A table of elastic constant C33, density, Debye temperature and elastic constant C12 for crystals of space group P-6 that contain nitrogen

We calculated the elastic constant C33, density, Debye temperature and elastic constant C12 of 19 crystals of space group P-6 that contain nitrogen with PET-OMat-S, using UPET, and collected the results in the table.

| crystal | C33 (GPa) | density (g/cm³) | elastic Debye temperature (K) | C12 (GPa) |
|---|---|---|---|---|
| V3Al3N8 | 290.02 | 3.252 | 537 | 142.3 |
| Ti3Si3N8 | 353.03 | 3.270 | 612 | 156.9 |
| Ba3Sr3V2N6 | 95.11 | 4.443 | 229 | 10.8 |
| Ge3Sn3N8 | 267.96 | 5.552 | 410 | 68.5 |
| Hf3Si3N8 | 311.67 | 6.349 | 366 | 147.1 |
| ZrCrN2 | 391.27 | 6.500 | 577 | 165.0 |
| Hf3Ge3N8 | 261.94 | 6.878 | 308 | 130.0 |
| TaNb2V3N6 | 604.09 | 7.832 | 667 | 228.0 |
| NbMoN2 | 556.58 | 7.999 | 554 | 254.2 |
| HfVN2 | 540.90 | 9.718 | 535 | 200.9 |
| HfCrN2 | 427.80 | 10.026 | 488 | 204.7 |
| HfNbN2 | 541.67 | 10.179 | 541 | 176.7 |
| Ta3NbV2N6 | 614.20 | 10.426 | 572 | 226.8 |
| Ta3Nb2VN6 | 592.26 | 10.576 | 563 | 215.0 |
| ZrWN2 | 562.16 | 10.580 | 536 | 212.0 |
| Ta2Nb2CrWN6 | 519.00 | 10.805 | 506 | 219.9 |
| Ta2VN3 | 583.52 | 11.616 | 537 | 211.5 |
| Ta2NbN3 | 622.82 | 11.809 | 561 | 213.0 |
| Ta2WN3 | 621.86 | 14.356 | 489 | 250.8 |

In most cases a crystal with a higher elastic constant C33 than another also has a higher density. Ta2Nb2CrWN6 and TaNb2V3N6 break the rule: TaNb2V3N6 has a higher elastic constant C33 (604.09 GPa against 519.00 GPa) and still a lower density (7.832 g/cm³ against 10.805 g/cm³).